Films that contain titanium: work function and density of states near the Fermi level

This screening covers 10 films that contain titanium. For each crystal, the work function and density of states near the Fermi level were computed at the r2SCAN level using the unnamed code. Before these calculations, all structures had been relaxed with PBE.

| crystal | crystal structure | film | work function (eV) | DOS within 0.2 eV of the Fermi level (states/eV per atom) |
|---|---|---|---|---|
| TiCo6Ge6(10-11) | P6/mmm | 7.6 Å | 4.94 | 0.71 |
| Ti2Pt2Si3Ge(010) | – | 9 Å, Ge at the surface | 4.68 | 0.52 |
| TiVCo2Si2(100) | Pmn2_1 | 7.2 Å | 4.60 | 1.02 |
| TiTaAl8(110) | P2/m | 7.6 Å | 4.24 | 0.51 |
| TiNb3N4(11-20) | P-6m2 | 7.4 Å | 4.10 | 0.45 |
| Ti3Ta3Cu2Ru4(10-10) | P-3m1 | 11.4 Å | 3.93 | 0.64 |
| TiNbAlC(11-20) | P6_3mc | 4.6 Å | 3.72 | 0.60 |
| ZrTiSi2(100) | Pmn2_1 | 7.5 Å | 3.70 | 0.53 |
| TiNbInC(11-20) | P-6m2 | 7.9 Å | 3.60 | 0.50 |
| HfTiSi2(110) | P2_1/m | 6.0 Å | 3.33 | 0.68 |

Density of states near the Fermi level and work function show no clear relation in this table.